The table lists minimum optical phonon frequency and mean nearest-neighbour distance for 13 crystals with the spinel structure, calculated with PBE in VASP.

| crystal | min. optical phonon at Γ (cm⁻¹) | mean nearest-neighbour distance (Å) |
|---|---|---|
| Mg2SiO4 | 196.2 | 1.80 |
| ZnIn2O4 | 76.2 | 2.10 |
| In2CdO4 | 83.0 | 2.22 |
| Ga2CdO4 | 127.4 | 2.06 |
| Y2MnSe4 | 46.0 | 2.65 |
| Al2HgS4 | 64.8 | 2.46 |
| Y2MgSe4 | 47.4 | 2.69 |
| In2CdS4 | 51.2 | 2.60 |
| Al2CdSe4 | 71.5 | 2.60 |
| MgAl2S4 | 133.0 | 2.43 |
| Lu2ZnS4 | 49.3 | 2.48 |
| La2CdS4 | 24.2 | 2.71 |
| ZnRh2O4 | 157.6 | 2.04 |

The mean nearest-neighbour distance ranges from 1.80 Å for Mg2SiO4 to 2.71 Å for La2CdS4. A larger mean nearest-neighbour distance tends to go with a lower minimum optical phonon frequency in this set. MgAl2S4 and ZnIn2O4 go against this: MgAl2S4 has the larger mean nearest-neighbour distance (2.43 Å against 2.10 Å), yet its minimum optical phonon frequency is higher, 133.0 cm⁻¹ against 76.2 cm⁻¹.